This entry collects 17 films with (11-20) faces. For each one, the ionisation energy and band gap were calculated with HSE06@PBE, and the runs were done in GPAW. The crystal structures were relaxed beforehand with PBE, a different method from the one used for the values here.

| crystal | crystal structure | film | ionisation energy (eV) | band gap (eV) |
|---|---|---|---|---|
| Al2AsP(11-20) | R3m | 6.0 Å | 5.872 | 1.014 |
| GeSnSe2(11-20) | R3m | 8.2 Å | 5.128 | 1.349 |
| In3AsP2(11-20) | P3m1 | 8.5 Å | 5.497 | 1.622 |
| SiGe5(11-20) | P3m1 | 6.1 Å, H-capped | 5.041 | 1.893 |
| Cs2O(11-20) | R-3m | 4.3 Å | 3.150 | 1.955 |
| Zn2CdTe3(11-20) | P3m1 | 8.9 Å | 5.753 | 2.291 |
| CdTe(11-20) | wurtzite | 7.0 Å | 5.930 | 2.411 |
| SrSnSe2(11-20) | R-3m | 4.4 Å | 4.886 | 2.686 |
| BeTe(11-20) | wurtzite | 14.0 Å | 5.653 | 2.831 |
| MgZnSeS(11-20) | P3m1 | 16.1 Å | 6.661 | 3.126 |
| ZnHgS2(11-20) | P3m1 | 4.0 Å | 6.859 | 3.153 |
| Mg2ZnTe2S(11-20) | P3m1 | 4.3 Å | 6.341 | 3.340 |
| RbLuSO(11-20) | R3m | 7.4 Å | 5.005 | 3.389 |
| Zn2TeSe(11-20) | P3m1 | 4.2 Å | 6.413 | 3.505 |
| K3BrCl2(11-20) | P-6m2 | 4.5 Å | 7.292 | 5.704 |
| SrPbF4(11-20) | R-3m | 6.3 Å | 7.113 | 5.827 |
| NaInF4(11-20) | R-3m | 5.8 Å | 10.783 | 6.657 |

Looking down the table, you will see that a larger band gap mostly comes with a higher ionisation energy, although not in every case. A case that breaks the pattern is Al2AsP(11-20). Its ionisation energy of 5.872 eV is higher than the 4.886 eV of SrSnSe2(11-20), and yet its band gap, at 1.014 eV, is smaller than the 2.686 eV of SrSnSe2(11-20). At 6.657 eV, NaInF4(11-20) tops the table in band gap, while Al2AsP(11-20) sits at the bottom with 1.014 eV.